In the table that follows, each of 11 films that contain oxygen is listed with its band gap, surface energy, ionisation energy and electron affinity, as calculated in GPAW with PBEsol.

| crystal | crystal structure | film | band gap (eV) | surface energy (J/m²) | ionisation energy (eV) | electron affinity (eV) |
|---|---|---|---|---|---|---|
| GeO2(0001) | P3_221 | 15.2 Å | 3.5 | 0.62 | 8.4 | 4.89 |
| CsCNO(001) | Pnma | 11.2 Å | 4.5 | 0.10 | 5.7 | 1.23 |
| CdSnO3(11-20) | R-3 | 11.0 Å | 1.1 | 1.22 | 6.9 | 5.75 |
| In2O3(0001) | R-3c | 7.2 Å | 1.6 | 1.13 | 6.8 | 5.15 |
| MgZn5O6(100) | C2 | 14.5 Å | 1.3 | 1.07 | 6.1 | 4.87 |
| ZrTiO4(100) | C2/m | 6.1 Å | 3.7 | 0.62 | 7.7 | 4.02 |
| SiGeO4(001) | P-42_1m | 16.7 Å | 0.9 | 2.67 | 6.4 | 5.44 |
| CsSbO2(001) | C2/c | 4.7 Å | 2.5 | 0.24 | 4.4 | 1.94 |
| SnSiO4(100) | I-4 | 7.9 Å | 3.0 | 0.38 | 8.4 | 5.38 |
| HfTiO4(100) | P2_1 | 4.9 Å | 2.7 | 1.32 | 7.4 | 4.65 |
| KBrO4(001) | I4_1/a | 9.8 Å | 3.2 | 0.11 | 7.6 | 4.42 |

The band gap ranges from 0.9 eV for SiGeO4(001) up to 4.5 eV for CsCNO(001). If we order the crystals by surface energy, the band gap mostly decreases along the list, so a higher surface energy tends to come with a smaller band gap. One exception is HfTiO4(100) compared with MgZn5O6(100). Its surface energy of 1.32 J/m² exceeds the 1.07 J/m² of MgZn5O6(100), while its band gap of 2.7 eV is larger than the 1.3 eV of MgZn5O6(100).